The table lists mean nearest-neighbour distance and surface energy for 12 films that contain oxygen, calculated with rigid-ion Morse in LAMMPS 22 Jul 2025.

```
crystal,crystal structure,film,mean nearest-neighbour distance (Å),surface energy (J/m²)
MgZnO2(11-20),R3m,8.0 Å,1.9324,1.3
Al2O3(10-11),R-3c,7.9 Å,1.7295,3.1
Mg2Sn3O8(100),C2/m,14.8 Å,2.0010,0.6
BaO(001),rock salt,5.5 Å,2.7506,0.6
ZrGeO4(100),Cmmm,9.8 Å,1.9125,2.3
Cu2O(111),Pn-3m,12.4 Å,1.8425,0.7
TiSiO4(010),Cmmm,12.6 Å,1.7986,1.7
NiO(001),rock salt,8.4 Å,2.0883,1.1
GeO2(100),P4_2/mnm,8.8 Å,1.8177,2.1
Li2O(111),antifluorite,10.6 Å,1.9953,0.7
TiGeO4(100),P-42_1m,6.8 Å,1.8242,1.9
MgSiO3(001),C2/m,16.5 Å,1.6800,1.6
```

Where the mean nearest-neighbour distance is larger, the surface energy is mostly lower. Against this tendency, ZrGeO4(100) has a larger mean nearest-neighbour distance than MgSiO3(001) (1.9125 Å against 1.6800 Å) and still a higher surface energy (2.3 J/m² against 1.6 J/m²). MgZnO2(11-20) is a further exception: its mean nearest-neighbour distance is larger than that of Cu2O(111) (1.9324 Å against 1.8425 Å), yet its surface energy is higher (1.3 J/m² against 0.7 J/m²). With almost equal mean nearest-neighbour distance, 1.8425 Å for Cu2O(111) and 1.8177 Å for GeO2(100), the two differ clearly in surface energy: 0.7 J/m² against 2.1 J/m².